Results for sheets that contain sulfur: electron affinity, effective hole mass and ionisation energy

The table lists the electron affinity, effective hole mass and ionisation energy of 8 sheets that contain sulfur, which we calculate with r2SCAN in VASP.

```
crystal,electron affinity (eV),hole mass (mₑ),ionisation energy (eV)
TiS3,5.0,0.460,5.56
GeBiSbS4,5.0,1.021,5.73
GeSeS,5.7,0.361,6.06
Hf2Se3S,4.9,0.216,6.08
Hf3Se2S4,5.0,0.238,6.13
Zr3TeSeS4,5.1,0.272,6.16
HfTiS4,5.7,0.216,6.42
ZrHf3SeS7,5.1,0.263,6.50
```

Averaging over the 5 crystals that contain selenium, we obtain an effective hole mass of 0.270 mₑ. The remaining crystals average 0.566 mₑ. Crystals with a larger effective hole mass mostly have a lower ionisation energy. ZrHf3SeS7 departs from this tendency. Its effective hole mass is larger than that of Hf2Se3S (0.263 mₑ against 0.216 mₑ), but its ionisation energy is higher (6.50 eV against 6.08 eV).